Effective electron mass and effective hole mass of crystals that contain tellurium

For 7 crystals that contain tellurium, effective electron mass and effective hole mass were computed at the vdW-DF-C09 level with SIESTA, as listed below. Geometry relaxation was done separately, with rev-vdW-DF2. The mean atomic mass is derived from the composition alone, not from the calculations.

```
crystal     structure  electron mass (mₑ)  mean atomic mass (u)  hole mass (mₑ)
SnBi4Te7        P-3m1                 0.1                   154             0.1
GeSnBi4Te8       C2/m                 0.1                   146             0.1
WMo3Te5Se3       P3m1                 0.7                   112             1.0
W2Mo2TeSe7       P3m1                 0.8                   103             1.5
MoTeSe             Cm                 0.6                   101             1.5
Sc2Ge2Te5       P-3m1                 0.5                    97             0.8
Ge2TeSe        Pmc2_1                 0.2                    88             0.3
```

3 entries contain molybdenum. Their effective electron mass averages 0.7 mₑ, compared with 0.2 mₑ for the others. A larger effective hole mass tends to go with a larger effective electron mass in this set. Compare MoTeSe with WMo3Te5Se3: effective hole mass 1.5 mₑ and 1.0 mₑ, effective electron mass 0.6 mₑ and 0.7 mₑ. Here the larger effective hole mass comes with the smaller effective electron mass.